I computed the volume per atom and density of 8 crystals of space group R3m that contain arsenic at the SevenNet-l3i5 level with SevenNet, and the table below summarizes the values. Note on the mean atomic mass: it follows from the formula and does not depend on the calculations.

| crystal | volume per atom (Å³) | mean atomic mass (u) | density (g/cm³) |
|---|---|---|---|
| AlGaAsP | 22.05 | 50.7 | 3.8 |
| Al2GaInAs2P2 | 23.54 | 56.3 | 4.0 |
| AlInSbAs | 29.59 | 84.6 | 4.7 |
| In5SbAs3P | 30.39 | 95.2 | 5.2 |
| Al5SbAs3P | 24.21 | 51.2 | 3.5 |
| Ga5SbAs3P | 24.19 | 72.6 | 5.0 |
| ZnGeAs2 | 23.75 | 72.0 | 5.0 |
| Al3InAs4 | 25.12 | 61.9 | 4.1 |

The mean atomic mass and the density mostly rise together in this table: a higher mean atomic mass usually goes with a higher density. This does not hold for AlInSbAs and ZnGeAs2. Although the mean atomic mass of AlInSbAs is higher (84.6 u compared with 72.0 u), its density of 4.7 g/cm³ is lower than the 5.0 g/cm³ of ZnGeAs2. The lower density of AlInSbAs compared with ZnGeAs2 comes from its volume per atom, 29.59 Å³ against 23.75 Å³. This outweighs the heavier atoms of AlInSbAs.

Whether all of these crystals can be prepared is not something these calculations show. Several exist only as hypothetical structures.